# Elastic constant C12 and longitudinal speed of sound of crystals of space group R32

The table below lists the elastic constant C12 and longitudinal speed of sound of 6 crystals of space group R32. I calculated all values with PBEsol in the unnamed code.

```
crystal,C12 (GPa),longitudinal speed of sound (km/s)
GaInSe3,65.59,3.93
GaInS3,79.07,5.14
YScO3,149.30,7.43
CdSnO3,150.21,5.50
ScGaO3,161.96,7.84
GaInO3,166.78,6.48
```

The elastic constant C12 ranges from 65.59 GPa for GaInSe3 up to 166.78 GPa for GaInO3. Crystals with a higher elastic constant C12 mostly have a higher longitudinal speed of sound as well. Among the exceptions I count CdSnO3 and YScO3. Here the crystal with the higher elastic constant C12, CdSnO3 (150.21 GPa against 149.30 GPa), has the lower longitudinal speed of sound (5.50 km/s against 7.43 km/s). The 3 crystals that contain indium have a mean elastic constant C12 of 103.81 GPa. For the others the mean is 153.82 GPa.